# Calculated outward shift of the neighbours, defect formation energy and gap between filled and empty levels of point defects in crystals that contain tungsten

The table lists the outward shift of the neighbours, defect formation energy and gap between filled and empty levels of 8 point defects in crystals that contain tungsten. All values were calculated with rev-vdW-DF2 in VASP 6.6.1.

```
crystal     crystal structure                                                                        defect  mean outward shift of neighbours (Å)  defect formation energy (eV)  gap between filled and empty levels (eV)
WMoS4                   P-6m2  W-on-Mo antisite, +1.6% biaxial strain in the (0001) plane, cell of 24 atoms                                   0.0                          0.19                                      0.72
WMoTe2Se2                P3m1                                                   W vacancy, cell of 23 atoms                                   0.0                          2.97                                      0.00
WTeSe                   P-6m2                                                  Te vacancy, cell of 23 atoms                                  −0.2                          2.13                                      0.33
WMoTe2S2                 P3m1                              W-on-S antisite (next to 3 Mo), cell of 24 atoms                                  −0.1                          5.87                                      0.00
W3Se2S4                    Cm                                     S vacancy (site 3 of 4), cell of 26 atoms                                   0.0                          3.43                                      0.63
W2Mo2Te7Se               P3m1                                    Mo vacancy (site 2 of 2), cell of 35 atoms                                  −0.1                          3.35                                      0.00
WMoTeSe3                 P3m1                                    Se vacancy (site 1 of 3), cell of 23 atoms                                   0.0                          3.26                                      0.02
W3MoSe3S5                  Pm                              S-on-Se antisite (next to 3 W), cell of 24 atoms                                   0.0                         −0.62                                      0.93
```

- On average, the gap between filled and empty levels is 0.07 eV for the crystals that contain tellurium, of which there are 5. It is 0.76 eV for the rest.
- There is a trend. A higher defect formation energy tends to go with a smaller gap between filled and empty levels.
- Not every pair follows the trend. Take the S vacancy in W3Se2S4 and the W vacancy in WMoTe2Se2, with a defect formation energy of 3.43 eV and 2.97 eV. The gap between filled and empty levels values are 0.63 eV and 0.00 eV. So the gap between filled and empty levels of the S vacancy in W3Se2S4 is larger, against the trend.

We treat neutral defects only. Atoms are exchanged with the pure elements, and the energies are given on that basis.